**Results for films with (11-20) faces: surface energy and minimum direct gap**

In this experiment the surface energy and minimum direct gap of 10 films with (11-20) faces were computed with PBEsol, and SIESTA 5.4.2 was used for all runs. The table collects the results.

| crystal | crystal structure | film | surface energy (J/m²) | minimum direct gap (eV) |
|---|---|---|---|---|
| Hg5Te3Se2(11-20) | R3m | 4.5 Å | 0.21 | 1.60 |
| BaSrI2F2(11-20) | R-3m | 4.3 Å | 0.21 | 3.82 |
| MgZn2HgS4(11-20) | P3m1 | 7.8 Å | 0.48 | 2.28 |
| Ga2SbAs(11-20) | R3m | 4.2 Å | 0.50 | 1.60 |
| ZnCdPF(11-20) | P-6m2 | 6.1 Å | 0.51 | 1.37 |
| AlGa2In2As5(11-20) | R3m | 8.2 Å | 0.62 | 1.33 |
| Mg2Zn3S5(11-20) | R3m | 5.8 Å | 0.63 | 3.14 |
| Al4SbP3(11-20) | R3m | 8.0 Å | 0.78 | 1.07 |
| Ga2PN(11-20) | R3m | 5.3 Å | 0.84 | 0.71 |
| BN(11-20) | wurtzite | 6.4 Å | 2.91 | 3.94 |

Between the minimum direct gap and the surface energy, no consistent trend can be seen here.